Crystals of four elements: volume per atom and density of states near the Fermi level

Calculated values of volume per atom and density of states near the Fermi level are tabulated for 15 crystals of four elements. The method is PBE and the program VASP.

| crystal | structure | volume per atom (Å³) | DOS within 0.2 eV of the Fermi level (states/eV per atom) |
|---|---|---|---|
| TaNb4CN4 | P3m1 | 11.05 | 0.309 |
| Sr2AgAuP2 | P-6m2 | 23.66 | 0.033 |
| Ni3PtSi2Ge2 | P4mm | 13.40 | 0.330 |
| Ca2MgPdPt | Imm2 | 22.76 | 0.425 |
| TiW4CN4 | P3m1 | 10.35 | 0.514 |
| HfTi2TaSi4 | Pmmm | 15.73 | 0.580 |
| MgGeSbP | R3m | 27.52 | 0.585 |
| La3Ti3Al2C2 | P4mm | 20.42 | 0.786 |
| Ba2LaIrO6 | R-3 | 16.03 | 0.380 |
| Sr2Pd3PtAs4 | Cm | 20.69 | 0.439 |
| Hf2Nb2MoC5 | R-3m | 11.56 | 0.326 |
| CoNi3Si2Ge2 | Pm | 12.88 | 0.304 |
| Au2PdSn2Sb | P-4m2 | 23.93 | 0.444 |
| HfTaMo2Si4 | Pmmm | 15.54 | 0.575 |
| GaNiPtRe | F-43m | 14.33 | 1.126 |

The density of states near the Fermi level and the volume per atom appear unrelated for these crystals.

Volumes from PBE tend to be slightly larger than measured ones, which makes the densities slightly too low.